Using CP2K and optB88-vdW, we determined the volume per atom, density and lattice parameter c of 15 crystals of the WC type. The table summarizes these results.

```
crystal  volume per atom (Å³)  density (g/cm³)  c (Å)
VN                      8.664            6.224   2.65
WC                     10.499           15.487   2.84
MoN                    10.323            8.844   2.87
TaC                    11.569           13.848   2.87
NbC                    11.801            7.381   2.89
TaN                    10.852           14.916   2.89
WN                     10.313           15.928   2.91
GaP                    18.421            4.539   3.19
MoP                    14.737            7.151   3.20
NbP                    16.310            6.306   3.35
HfS                    17.275           10.120   3.46
ZrS                    18.130            5.646   3.49
ZrTe                   24.814            7.322   3.91
PtRu                   14.897           16.506   4.45
RuMo                   14.919           10.965   4.46
```

The data showed a general tendency for the volume per atom to be larger where the lattice parameter c was larger. The tendency did not hold for PtRu compared with GaP: with a larger lattice parameter c (4.45 Å against 3.19 Å), PtRu had a smaller volume per atom, 14.897 Å³ against 18.421 Å³.

A second deviation was observed for WN, whose lattice parameter c of 2.91 Å exceeded the 2.87 Å of TaC, and whose volume per atom of 10.313 Å³ was nonetheless smaller than that of TaC (11.569 Å³). The mean volume per atom was 10.038 Å³ among the 4 crystals that contain nitrogen and 15.761 Å³ among the others.